**Calculated density of states near the Fermi level and volume per atom of crystals that contain tin**

For 14 crystals that contain tin we give the density of states near the Fermi level and volume per atom. All values were computed with PBEsol using VASP 6.6.1.

```
crystal,DOS within 0.2 eV of the Fermi level (states/eV per atom),volume per atom (Å³)
Cu3SnO4 (P3m1),0.877,12.48
AuPd2Sn (Ama2),0.479,16.49
SrSn2 (P6/mmm),0.478,31.85
Ni3Sn2Bi2 (Cm),0.448,18.94
LuPd2Sn (Heusler),0.438,18.15
InCuSn (I4mm),0.419,20.17
NiCuAgSn (Pmm2),0.410,14.79
InAuSn2 (P4/mmm),0.393,23.24
ZrCo2Sn (Heusler),0.327,14.91
Cu2Ag3PdSn2 (Pm),0.310,16.34
Cu3Ag3SnBi (Pmm2),0.262,17.09
Ca2NbSnO6 (Pmm2),0.239,13.26
ZnAu2SnTe4 (I-42m),0.198,30.89
KLaSn2S6 (P4/mmm),0.176,24.48
```

The largest volume per atom belongs to SrSn2 (31.85 Å³) and the smallest to Cu3SnO4 (12.48 Å³). No consistent trend connects the volume per atom with the density of states near the Fermi level in the table.